The density of states near the Fermi level and volume per atom of 11 crystals that contain tantalum were computed at the PBE level with GPAW 26.7.0. The table below collects the results.

| crystal | structure | DOS within 0.2 eV of the Fermi level (states/eV per atom) | volume per atom (Å³) |
|---|---|---|---|
| Ta2Nb2TeC2S | Pmm2 | 0.38 | 14.935 |
| TaIrSi2 | Pmn2_1 | 0.40 | 14.546 |
| TaNbS5 | I4mm | 0.45 | 34.497 |
| TaWN | P3m1 | 0.61 | 12.966 |
| Ta3NbP4 | Pmmm | 0.65 | 16.280 |
| Li2ScTaCo4 | R-3m | 0.77 | 12.861 |
| ZrTa3C4 | Pmm2 | 0.80 | 12.060 |
| TaCo2Ir | P4/mmm | 0.82 | 13.164 |
| TaAl2Ni | Heusler | 0.85 | 14.787 |
| Ta3NbRu4 | I4/mmm | 0.88 | 16.030 |
| MgTa3 | Pm-3n | 1.37 | 18.487 |

The calculated volume per atom was largest for TaNbS5 (34.497 Å³) and smallest for ZrTa3C4 (12.060 Å³). The volume per atom showed no clear dependence on density of states near the Fermi level across the table. Of the entries, 4 contain niobium. Their mean volume per atom was 20.436 Å³, compared with 14.124 Å³ for the others.

With PBE, calculated volumes usually came out slightly too large, and densities correspondingly slightly too low.